Minimum direct gaps for a set of crystals that contain oxygen

This entry covers 9 crystals that contain oxygen. Their minimum direct gaps were calculated with WC, using GPAW 26.7.0. PBE was used for the preceding structure relaxation. The mean atomic mass is given for reference. It follows from the formula alone.

```
crystal           structure  minimum direct gap (eV)  mean atomic mass (u)
SiO2                 P3_221                    5.994                    20
Y2Si2O7                C2/m                    4.766                    31
HfSi3O8                C2/m                    3.335                    33
CaSnO3     cubic perovskite                    2.261                    41
BaSrTi2O6             Fm-3m                    1.747                    42
Y3NbO7                 Cmmm                    2.734                    43
SnO2                 P6_222                    1.854                    50
HfMoO5                   Pm                    0.898                    51
CdPdO2                 Pmna                    0.897                    63
```

In this table, the mean atomic mass tends to be lower where the minimum direct gap is larger. Y3NbO7 has a larger minimum direct gap than CaSnO3, at 2.734 eV against 2.261 eV. Yet its mean atomic mass is higher, at 43 u against 41 u.